# The ionisation energy, band gap and electron affinity of films with (010) faces

This table covers 6 films with (010) faces. Its columns show the ionisation energy, band gap and electron affinity. Each value is the result of a calculation with HSE06, done in VASP. A separate method, PBE, was used earlier to relax the crystal structures.

```
crystal          crystal structure    film  ionisation energy (eV)  band gap (eV)  electron affinity (eV)
MgZn2CdO4(010)                Amm2   8.0 Å                   5.547           0.62                    4.93
AlGa2SbAs2(010)                 Cm   6.3 Å                   5.380           0.84                    4.54
Ga3As2P(010)                  Imm2   6.0 Å                   5.630           1.14                    4.49
KScBr4(010)                   Cmmm  21.2 Å                   7.587           3.76                    3.83
Na2S(010)                     Pnma   6.5 Å                   4.760           2.68                    2.08
YSc2N3(010)                   Immm   4.7 Å                   3.662           1.60                    2.06
```

The band gap ranges from 0.62 eV for MgZn2CdO4(010) up to 3.76 eV for KScBr4(010). As a rule, the band gap goes down as the electron affinity goes up. It is a tendency, not a law. The tendency does not hold for KScBr4(010) and YSc2N3(010). With 3.83 eV against 2.06 eV, KScBr4(010) has the larger electron affinity, but with 3.76 eV against 1.60 eV, its band gap is larger.